Crystals that contain sodium: band gaps

For 6 crystals that contain sodium, we calculated the band gaps with PBE as implemented in VASP. The mean atomic mass in the table is not a result of the calculations. It follows directly from the chemical formula.

| crystal | structure | mean atomic mass (u) | band gap (eV) |
|---|---|---|---|
| NaLi2 | CdI2 type | 12.3 | 0.00 |
| NaB4 | P6/mmm | 13.2 | 0.00 |
| NaAl3 | I4/mmm | 26.0 | 0.00 |
| NaCl | rock salt | 29.2 | 4.99 |
| NaCl | Cmmm | 29.2 | 4.15 |
| K2NaBCl6 | P4/mmm | 32.5 | 2.62 |

A mean band gap of 3.92 eV is found for the 3 crystals that contain chlorine, while the other crystals average 0.00 eV. Crystals with a higher mean atomic mass tend to have a larger band gap as well. K2NaBCl6 and NaCl (rock salt) run against this tendency. K2NaBCl6 has the higher mean atomic mass of the two (32.5 u against 29.2 u), yet its band gap is smaller (2.62 eV against 4.99 eV).

As is usual for PBE, the calculated band gaps tend to be smaller than measured ones.